## Crystals that contain nickel and their volume per atom and density

We calculated the volume per atom and density of 11 crystals that contain nickel with MACE-MPA-0, using MACE. The results are given in the table.

| crystal | volume per atom (Å³) | density (g/cm³) |
|---|---|---|
| Ti3NiSi4 (Pm) | 14.0 | 4.663 |
| Co2NiRu2Si10 (R3m) | 13.9 | 5.246 |
| Co3NiSi4 (R3) | 10.8 | 6.676 |
| V3Ni (Pm-3n) | 12.6 | 6.977 |
| Zr2Ni2SiGe3 (Pm) | 15.8 | 7.168 |
| FeNiB2 (Pmc2_1) | 7.9 | 7.187 |
| TiTaAl3Co6Ni (Pmm2) | 12.4 | 8.078 |
| In3Ni9C (P4/mmm) | 12.5 | 9.009 |
| Co3Ni2Rh (Amm2) | 11.6 | 9.481 |
| Ni3Au3Sn2 (R-3m) | 16.8 | 12.377 |
| Ni5AgAu7Sn3 (Amm2) | 16.7 | 13.254 |

- The density and the volume per atom show no clear relation in this table.
- We obtain the density as the mean atomic mass over the volume per atom. For masses in u and volumes in Å³, the factor 1.6605 converts the result to g/cm³.
- With almost equal densities (7.168 g/cm³ and 7.187 g/cm³), Zr2Ni2SiGe3 and FeNiB2 still differ in volume per atom: 15.8 Å³ against 7.9 Å³.
- Ni3Au3Sn2 has the largest volume per atom, at 16.8 Å³, and FeNiB2 the smallest, at 7.9 Å³.

Whether every crystal here can be made is not shown by calculations of this kind. Some of them exist only on paper.